**Calculated values: maximum atomic spin moments of crystals that contain tin**

For 6 crystals that contain tin I calculated maximum atomic spin moments with WC. The runs were done in GPAW, and the results are in the table. Structures were not relaxed at this level but taken from a PBE relaxation. The average atomic mass column is taken from the chemical formula, not computed.

| crystal | structure | mean atomic mass (u) | max. spin moment of an atom (μB) |
|---|---|---|---|
| Mn2NiSnO6 | R3 | 38.33 | 3.812 |
| NbFeSn2O6 | Pmm2 | 48.22 | 3.798 |
| TaFeSn2O6 | P4/mmm | 57.02 | 3.309 |
| MoSn3S8 | R-3m | 59.05 | 0.981 |
| Mn3SnN | R-3m | 59.51 | 2.446 |
| TiCr2Sn6 | C222 | 96.01 | 2.806 |

Crystals with a higher mean atomic mass tend to have a smaller maximum atomic spin moment, though not without exceptions. TiCr2Sn6 and MoSn3S8 do not fit the tendency. The mean atomic mass of TiCr2Sn6 is higher (96.01 u against 59.05 u), while its maximum atomic spin moment is larger (2.806 μB against 0.981 μB). Maximum atomic spin moment ranges from 0.981 μB for MoSn3S8 to 3.812 μB for Mn2NiSnO6.